For 8 films that contain oxygen, this entry gives ionisation energy, electron affinity and minimum direct gap as obtained from PBE calculations in VASP.

\begin{tabular}{lrrrrr}
\hline
crystal & crystal structure & film & ionisation energy (eV) & electron affinity (eV) & minimum direct gap (eV) \\
\hline
Cd2SnO4(010) & Pbam & 15.2 Å & 5.851 & 5.36 & 0.49 \\
GeSnO4(001) & P2\_1/c & 5.0 Å & 7.378 & 6.46 & 0.99 \\
Mg2ZnCdO4(010) & Amm2 & 16.0 Å & 5.599 & 4.63 & 1.10 \\
GaIn3O6(0001) & – & 10 Å, Ga at the surface & 6.982 & 5.37 & 1.64 \\
MgAlGaO4(11-20) & R3m & 7.9 Å & 5.779 & 3.43 & 2.35 \\
SiGeO4(100) & Cmmm & 6.1 Å & 8.163 & 5.12 & 3.05 \\
Al2O3(11-20) & R-3c & 9.6 Å & 6.937 & 3.71 & 3.22 \\
LaOF(110) & half-Heusler & 8.2 Å & 4.905 & 1.11 & 3.92 \\
\hline
\end{tabular}

In most cases, a crystal whose electron affinity is larger has a smaller minimum direct gap. Against the trend, GeSnO4(001) combines a larger electron affinity than Cd2SnO4(010) (6.46 eV versus 5.36 eV) with a larger minimum direct gap (0.99 eV versus 0.49 eV). In this set the minimum direct gap is largest for LaOF(110) (3.92 eV) and smallest for Cd2SnO4(010) (0.49 eV).